For 15 point defects in crystals that contain magnesium we calculated the substitution energy and maximum gap near the Fermi level with PBEsol, using Quantum ESPRESSO. The results are collected in the table below.

```
crystal     crystal structure                                                               defect  substitution energy (eV)  max. gap near the Fermi level (eV)
MgO                 rock salt                                           Sb-doped, cell of 32 atoms                     8.501                                3.00
MgTa2O6              P4_2/mnm                                           Ir-doped, cell of 36 atoms                     8.449                                1.54
KMgF3        cubic perovskite                                           Sb-doped, cell of 35 atoms                     7.627                                3.15
MgZn3O4                 Pm-3m                                            P-doped, cell of 32 atoms                     6.479                                0.47
MgTiO3                   C2/m                                            N-doped, cell of 30 atoms                     5.456                                1.48
Mg2SiSnN4                 I-4    Sb-doped, +3% biaxial strain in the (001) plane, cell of 32 atoms                     5.111                                1.53
Mg3Zn5O8                 P3m1                                           Ag-doped, cell of 48 atoms                     3.881                                0.99
Mg3Br4F2               I4/mmm                                           Se-doped, cell of 36 atoms                     2.319                                2.09
MgZnS2                  P-4m2  Br-doped, +1.5% biaxial strain in the (001) plane, cell of 32 atoms                     1.661                                2.38
Mg4Te2SeS                Amm2                                           Br-doped, cell of 32 atoms                     1.397                                1.62
MgZnSe2                  P3m1                                           Ga-doped, cell of 36 atoms                     1.028                                1.23
Mg2Zn3HgS6               P3m1                                           Li-doped, cell of 36 atoms                     0.225                                1.29
MgGeAs2                 I-42d                                           Si-doped, cell of 32 atoms                    -0.219                                0.76
MgTi2CdO6                  R3                                           Zr-doped, cell of 40 atoms                    -0.549                                3.20
MgCdSn2O6                  R3                                           Al-doped, cell of 40 atoms                    -2.504                                1.62
```

The highest substitution energy in the table is that of Sb-doped MgO (8.501 eV), and the lowest is that of Al-doped MgCdSn2O6 (-2.504 eV). We find no evident correlation between the maximum gap near the Fermi level and the substitution energy across these crystals. Sb-doped KMgF3 and Zr-doped MgTi2CdO6 are almost indistinguishable in maximum gap near the Fermi level (3.15 eV against 3.20 eV), yet their substitution energy differs substantially, being 7.627 eV for Sb-doped KMgF3 and -0.549 eV for Zr-doped MgTi2CdO6. The defects are neutral, and their energies are for atoms exchanged with the pure elements.